Crystals that contain bromine: band gap, density and volume per atom

Below are 8 crystals that contain bromine with their band gap, density and volume per atom. The values come from PBE calculations run in VASP. Calculated band gaps from PBE are typically below the measured ones.

```
crystal         structure  band gap (eV)  density (g/cm³)  volume per atom (Å³)
K4SBr2             I4/mmm            1.5              1.9                 43.39
Sn2H3Br              C2/m            0.0              5.1                 17.45
K4I3Br              Pm-3m            3.9              2.9                 44.44
SbBr2               Pn-3m            0.0              3.5                 44.77
Sc2Br              I4/mmm            0.0              3.2                 29.56
KBr              P6_3/mmc            4.1              2.1                 46.46
NaTiBr3  cubic perovskite            0.0              3.5                 29.78
ScHBr2             P4/mmm            1.7              3.1                 27.37
```

Crystals with a larger band gap tend to have a lower density. Not every crystal fits. K4I3Br has the larger band gap (3.9 eV, against 1.5 eV for K4SBr2) but the higher density (2.9 g/cm³, against 1.9 g/cm³).